The table lists 8 crystals of space group P3m1 with their elastic constant C44 and elastic constant C33. All values were calculated with PW91 in SIESTA 5.4.2.

```
crystal	C44 (GPa)	C33 (GPa)
MgGeN2	51.03	260.11
Si2PbC3	90.14	363.05
Mg3TeSeS	13.15	72.12
MgCdTe2	10.84	60.23
SiSn	33.64	117.45
HgCdSe2	11.47	79.44
Cd2SeS	12.15	85.59
MgSnN2	49.12	190.89
```

As a tendency, the elastic constant C44 is higher in crystals whose elastic constant C33 is higher. HgCdSe2 and Mg3TeSeS break the tendency. With 79.44 GPa, HgCdSe2 has a higher elastic constant C33 than Mg3TeSeS, which has 72.12 GPa. Yet the elastic constant C44 of HgCdSe2, 11.47 GPa, is lower than that of Mg3TeSeS, 13.15 GPa.

The mean elastic constant C33 is 75.09 GPa for the 3 crystals that contain cadmium, and 200.72 GPa for the others. At the top of the range in elastic constant C33 is Si2PbC3, with 363.05 GPa. At the bottom is MgCdTe2, with 60.23 GPa.